Table of density and volume per atom for crystals of space group P4mm

This table collects calculated values of density and volume per atom for 20 crystals of space group P4mm. The calculations used PBEsol as implemented in the unnamed plane-wave code. The formula alone fixes the mean atomic mass listed in the table.

```
crystal,mean atomic mass (u),density (g/cm³),volume per atom (Å³)
Mg2ZnGeO4,31.3,4.644,11.20
ZrGeO3,42.4,5.095,13.81
BaCaTi2O6,36.9,5.104,12.01
SrSnO2,59.6,5.838,16.95
YFeBC,41.9,5.848,11.90
K2TaNbO6,44.8,5.849,12.72
ZrSnO3,51.6,6.016,14.24
Ba2ZrTiO6,51.0,6.224,13.60
Ba2TiSnO6,53.7,6.669,13.38
YSc2In3N6,50.6,6.753,12.44
TiNbCN,41.7,6.768,10.23
Ba2HfTiO6,59.7,7.312,13.56
TaAl3Cu2,64.8,7.458,14.43
VWSi3Ge,65.3,8.124,13.34
Nb2Al5Cu2Rh5,68.7,8.366,13.64
InNi2Bi,110.3,10.573,17.32
CuRhMo2,89.6,10.610,14.02
TiTaMo2,105.2,10.950,15.95
LaYPt4Pb4,183.7,12.813,23.81
TiCuIrW,121.9,14.185,14.27
```

Of all crystals in the table, LaYPt4Pb4 has the largest volume per atom, at 23.81 Å³. The smallest volume per atom belongs to TiNbCN, at 10.23 Å³. Crystals with a higher mean atomic mass tend to have a larger volume per atom as well. The tendency does not hold for VWSi3Ge and ZrGeO3. Although the mean atomic mass is higher for VWSi3Ge, at 65.3 u compared with 42.4 u, its volume per atom of 13.34 Å³ is smaller than the 13.81 Å³ of ZrGeO3.